Minimum direct gap, minimum optical phonon frequency and mean nearest-neighbour distance in crystals that contain lead

Calculations with HSE06 in the unnamed plane-wave code gave the minimum direct gap, minimum optical phonon frequency and mean nearest-neighbour distance of 11 crystals that contain lead. The table shows the results.

| crystal | structure | minimum direct gap (eV) | min. optical phonon at Γ (cm⁻¹) | mean nearest-neighbour distance (Å) |
|---|---|---|---|---|
| PbTiO3 | P4mm | 4.0 | 99.5 | 1.966 |
| SrPb3O4 | I4mm | 3.3 | 55.8 | 2.309 |
| CaPbO3 | R-3 | 3.2 | 104.6 | 2.170 |
| SiPb2O4 | I4/mmm | 3.0 | -102.4 | 2.018 |
| GePb3O4 | I4mm | 2.7 | -82.1 | 2.147 |
| SnPb3O4 | I4mm | 2.6 | 63.7 | 2.239 |
| PbS2 | Fd-3m | 1.2 | 34.0 | 2.664 |
| SiPbP2 | I-42d | 0.8 | 46.9 | 2.425 |
| SiSnPb2P4 | I-4 | 0.8 | 33.8 | 2.452 |
| GePbP2 | I-42d | 0.5 | 46.0 | 2.479 |
| SiPbAs2 | I-42d | 0.5 | 32.1 | 2.521 |

The mean minimum direct gap is 3.1 eV for the 6 crystals that contain oxygen. It is 0.8 eV for the remaining ones. The minimum direct gap and the mean nearest-neighbour distance tend to move in opposite directions. A larger minimum direct gap usually goes with a smaller mean nearest-neighbour distance. SrPb3O4 and GePb3O4 go against this trend. SrPb3O4 has the larger minimum direct gap of the two, 3.3 eV against 2.7 eV. Yet its mean nearest-neighbour distance is larger: 2.309 Å against 2.147 Å. PbS2 and GePbP2 are another exception. PbS2 has the larger minimum direct gap, with 1.2 eV against 0.5 eV. Yet its mean nearest-neighbour distance is larger than that of GePbP2, with 2.664 Å against 2.479 Å. Negative values in the phonon table mark imaginary frequencies. Where they occur, the structure is not stable in this form.